### Crystals that contain oxygen compared by band gaps

I run HSE06@PBE calculations in GPAW 26.7.0 for 9 crystals that contain oxygen, and the table shows the resulting band gaps. These values use structures that I first relax with r2SCAN. The mean atomic mass is not a calculated result. It follows from the formula alone.

```
crystal,structure,band gap (eV),mean atomic mass (u)
Hf2N2O,C2/c,3.4,80
HfO2,P2_1/c,5.9,70
CaHf2PbO6,Amm2,4.5,70
SrPbO3,Imma,1.0,69
CsRbAs2O4,Pmc2_1,5.1,54
LaAlO3,cubic perovskite,5.2,43
La2YAl3O9,P4/mmm,5.0,39
ZrGeO4,Cmmm,3.2,38
SiO2,fluorite,3.6,20
```

Sorting by mean atomic mass does not bring the band gap into any clear order in this set. The mean atomic mass hardly separates HfO2 (70 u) from SrPbO3 (69 u), while the band gap does: 5.9 eV for HfO2, 1.0 eV for SrPbO3. This kind of calculation leaves open whether each of these crystals can be made, and a few of them exist only on paper.